Densities of crystals that contain boron

13 crystals that contain boron with their densities, calculated with PBE in the unnamed plane-wave code. Mean atomic mass: from the formula, not from the calculations.

```
crystal             mean atomic mass (u)  density (g/cm³)
BeB12 (Pm-3m)                         11             1.94
B2N (Pn-3m)                           12             2.67
Mg3B (Fm-3m)                          21             2.08
B3As (Cm)                             27             3.88
Al3BP4 (Pmm2)                         27             2.44
NbB3 (Cu3Au type)                     31             5.71
ZrB2 (Pmmn)                           38             5.23
ScBSbP3 (Cmmm)                        45             3.19
Nb2SiB2 (P6/mmm)                      47             5.38
PdRu2B4 (P4/mmm)                      50             5.24
SrPd2B3 (Pma2)                        55             7.29
TlB2 (cubic Laves)                    75             8.76
Ag3B (P-6m2)                          84             9.08
```

On the whole, the higher the mean atomic mass, the higher the density. ScBSbP3 and NbB3 go against this. ScBSbP3 has the higher mean atomic mass (45 u against 31 u) but a lower density (3.19 g/cm³ against 5.71 g/cm³).

More room per atom (23.5 Å³ for ScBSbP3, 9.1 Å³ for NbB3) makes ScBSbP3 the less dense crystal, even with heavier atoms. Density ranges from 1.94 g/cm³ for BeB12 to 9.08 g/cm³ for Ag3B.